### Values of lattice parameter a and density calculated for crystals with the rock-salt structure

For 10 crystals with the rock-salt structure, the lattice parameter a and density were calculated with revPBE. The calculations were performed with the unnamed plane-wave code, and the results are collected in the table. The mean atomic mass depends only on the chemical formula and is therefore not a result of the calculations.

```
crystal	a (Å)	mean atomic mass (u)	density (g/cm³)
PbS	6.06	119.6	7.1
PbTe	6.63	167.4	7.6
NiO	4.26	37.3	6.4
LaSe	6.15	108.9	6.2
LaP	6.09	84.9	5.0
NbC	4.50	52.5	7.7
FeO	4.34	35.9	5.8
TlBr	6.95	142.1	5.6
SnS	5.89	75.4	4.9
PbSe	6.27	143.1	7.7
```

With 6.95 Å, TlBr has the largest lattice parameter a of all crystals in the table, whereas the lattice parameter a of NiO is smallest, at 4.26 Å. In general, a higher mean atomic mass is accompanied by a larger lattice parameter a. One deviation from the trend is found when PbS is compared with LaSe: with a higher mean atomic mass (119.6 u against 108.9 u), PbS nevertheless has a lattice parameter a that is smaller (6.06 Å against 6.15 Å). The 3 crystals that contain lead have a mean lattice parameter a of 6.32 Å, whereas the mean for the remaining crystals is 5.45 Å. Volumes calculated with revPBE are generally slightly larger than measured ones, so that the densities are slightly underestimated.